In this section we look at 13 crystals of two elements, whose minimum optical phonon frequency, maximum zone-centre phonon frequency without LO shift, volume per atom and density were calculated with PBEsol in ABINIT and are given in the table below.

| crystal | min. optical phonon at Γ (cm⁻¹) | max. phonon at Γ, no LO shift (cm⁻¹) | volume per atom (Å³) | density (g/cm³) |
|---|---|---|---|---|
| HfSe2 (P4_2/nmc) | −40 | 232.77 | 22.9 | 8.127 |
| Li2Te (antifluorite) | 259 | 307.43 | 22.4 | 3.498 |
| ZnS (P6_222) | 55 | 337.15 | 17.3 | 4.668 |
| Si5Sn3 (P-4m2) | 50 | 423.63 | 25.0 | 4.115 |
| Al2Ru (I4/mmm) | 254 | 448.34 | 13.7 | 6.248 |
| Al2Ru (Fddd) | 130 | 469.79 | 13.8 | 6.236 |
| PtS (P4_2/mmc) | 106 | 479.52 | 18.5 | 10.190 |
| Ag2O (Pn-3m) | 42 | 557.08 | 17.4 | 7.376 |
| WO3 (ReO3 type) | −279 | 573.44 | 13.7 | 7.042 |
| MoC (WC type) | 553 | 609.28 | 10.2 | 8.809 |
| GaN (wurtzite) | 137 | 678.11 | 11.4 | 6.088 |
| SiC (wurtzite) | 255 | 826.89 | 10.3 | 3.226 |
| SiO2 (rutile) | 217 | 925.66 | 7.8 | 4.253 |

The maximum zone-centre phonon frequency without LO shift is highest for SiO2, where it reaches 925.66 cm⁻¹, and lowest for HfSe2, where it comes to 232.77 cm⁻¹. On the whole, crystals with a higher maximum zone-centre phonon frequency without LO shift tend to have a smaller volume per atom, although the trend is not without exceptions. The tendency does not hold for Ag2O and Al2Ru (I4/mmm). With a higher maximum zone-centre phonon frequency without LO shift (557.08 cm⁻¹ against 448.34 cm⁻¹), Ag2O still has a larger volume per atom (17.4 Å³ against 13.7 Å³). Among the crystals, 3 contain silicon. Their maximum zone-centre phonon frequency without LO shift averages 725.39 cm⁻¹, and that of the others averages 469.29 cm⁻¹.

When we look at the phonon frequencies listed in the table, any negative value stands for an imaginary frequency, which means the crystal is not stable in the structure given here.